Crystals of space group F-43m, formation energy and volume per atom

Calculated formation energy and volume per atom of 16 crystals of space group F-43m are given below. Method: PBE. Program: VASP. The column of mean atomic mass follows directly from each formula.

```
crystal      formation energy (eV/atom)  volume per atom (Å³)  mean atomic mass (u)
Ta4AlTe4Se4                      −0.596                 25.74                   121
Ta4GaTe4Se4                      −0.581                 25.72                   125
Er4MgCo                          −0.158                 25.15                   125
YMgAuSn                          −0.605                 22.94                   107
MoTeS                            −0.530                 22.90                    85
AlMo4Se8                         −0.628                 20.88                    80
CaLiAlCu                         −0.023                 18.84                    34
Cr4Ga13Si4                       −0.071                 15.87                    58
CsRbW4O12                        −2.161                 15.75                    64
InNiCuAg                          0.063                 15.50                    86
BeSO4                            −1.792                 15.01                    18
BaZrSnPbO6                       −2.348                 14.62                    65
AlCoMo2                          −0.041                 14.13                    69
CaTiSnPbO6                       −2.223                 12.90                    51
LiInIr4O8                        −0.765                 12.61                    73
InFeNi21Si6                      −0.252                 11.92                    54
```

InNiCuAg has the highest formation energy in the table (0.063 eV/atom), BaZrSnPbO6 the lowest (−2.348 eV/atom). No clear connection between formation energy and volume per atom is apparent here. The mean formation energy is −1.858 eV/atom among the 5 crystals that contain oxygen and −0.311 eV/atom among the others. PBE usually overestimates volumes slightly. Densities are therefore slightly underestimated.